Effective electron mass, minimum direct gap and volume per atom of crystals that contain aluminium, a worked exercise

Consider the following 12 crystals that contain aluminium. Their effective electron mass, minimum direct gap and volume per atom were calculated using VASP at the PBEsol level, and the results are given in the table.

```
crystal             electron mass (mₑ)  minimum direct gap (eV)  volume per atom (Å³)
YAlO3 (Pnma)                     1.520                     5.68                  10.1
Hf2TaAlO8 (I-4)                  1.268                     3.67                  10.3
ScAl7N8 (P3m1)                   1.001                     2.98                  10.9
AlC2N (P222_1)                   0.552                     0.50                   8.1
Al2PbS4 (Cccm)                   0.505                     2.59                  22.5
RbAlSiO4 (P6_3)                  0.455                     4.64                  15.1
Al4Ga4AsP7 (P3m1)                0.314                     1.19                  20.6
Al5GaSb4P2 (Cm)                  0.257                     0.43                  26.0
Al6InSb5As2 (Imm2)               0.103                     0.69                  28.1
Al3InSb3As (Cm)                  0.078                     0.32                  28.8
Al3InAs4 (R3m)                   0.076                     0.92                  24.2
Al2GaIn2Sb5 (Cm)                 0.026                     0.34                  31.2
```

Looking down the volume per atom column, the values run from 8.1 Å³ for AlC2N up to 31.2 Å³ for Al2GaIn2Sb5. As a general tendency, where the volume per atom is larger, the effective electron mass is smaller.

Compare Hf2TaAlO8 with AlC2N. The volume per atom of Hf2TaAlO8 is larger (10.3 Å³ against 8.1 Å³), while its effective electron mass is larger (1.268 mₑ against 0.552 mₑ). A further case runs against the trend. For Al6InSb5As2 the volume per atom is 28.1 Å³ and for Al3InAs4 it is 24.2 Å³, so Al6InSb5As2 has the larger volume per atom. Even so, the effective electron mass of Al6InSb5As2, 0.103 mₑ, is larger than the 0.076 mₑ of Al3InAs4. The 4 crystals that contain antimony have a mean volume per atom of 28.5 Å³, while the others average 15.2 Å³.